# Crystals of space group P4/mmm compared by elastic constant C11, mean nearest-neighbour distance, elastic constant C33 and elastic constant C12

Below are 11 crystals of space group P4/mmm with their elastic constant C11, mean nearest-neighbour distance, elastic constant C33 and elastic constant C12, as calculated using SevenNet with SevenNet-l3i5.

```
crystal     C11 (GPa)  mean nearest-neighbour distance (Å)  C33 (GPa)  C12 (GPa)
La2TiNiO6       317.7                               2.0853        189     113.62
SrSiB12         314.5                               1.8734        339      49.81
FeNi6Pt         289.3                               2.4866        294     191.87
NbAlRu2         273.9                               2.6622        414     233.15
NaLaRu2O6       270.4                               2.1236        248      93.72
La2AlFeO6       229.9                               2.0670        234      12.98
ZrNbPb2O6       226.4                               2.2344        280     146.02
Mg6TeSe2S3      114.4                               2.6568        110      40.28
La6ZnSiC2       105.8                               2.7846        110      34.83
Mg2SnPBr3       101.7                               2.8007        106      28.52
LiInSe           36.2                               2.7036         86      15.96
```

Elastic constant C12 ranges from 12.98 GPa for La2AlFeO6 up to 233.15 GPa for NbAlRu2. Crystals with a higher elastic constant C33 mostly have a higher elastic constant C12 as well, though not in every case. Compare La2AlFeO6 with Mg6TeSe2S3. The elastic constant C33 of La2AlFeO6 is higher (234 GPa against 110 GPa), yet its elastic constant C12 (12.98 GPa) is lower than that of Mg6TeSe2S3 (40.28 GPa).